Calculated minimum optical phonon frequency and effective electron mass across crystals of space group Cmcm

The table below lists the minimum optical phonon frequency and effective electron mass of 11 crystals of space group Cmcm, all calculated with PBEsol in the unnamed plane-wave code.

```
crystal   min. optical phonon at Γ (cm⁻¹)  electron mass (mₑ)
MgVO3                                  90                 2.2
NiMoO4                                112                 2.0
ThNaCuS3                               44                 1.1
ThKCuS3                                45                 1.0
NaY2CuS4                               33                 0.8
Y2TlCuS4                               24                 0.6
K2PbO3                               -103                 0.5
KAuS                                   41                 0.4
Rb2PbO3                               -73                 0.4
SrZnTeO                              -217                 0.3
RbAg2I3                                19                 0.3
```

Where the effective electron mass is larger, the minimum optical phonon frequency tends to be higher too. The trend does not hold for Y2TlCuS4 and KAuS. The effective electron mass of Y2TlCuS4 (0.6 mₑ) exceeds that of KAuS (0.4 mₑ), while the minimum optical phonon frequency of Y2TlCuS4 (24 cm⁻¹) is lower than the 41 cm⁻¹ of KAuS. Negative numbers in the phonon column do not describe real vibrations. They represent imaginary frequencies, which reveal that the structure is unstable in this form.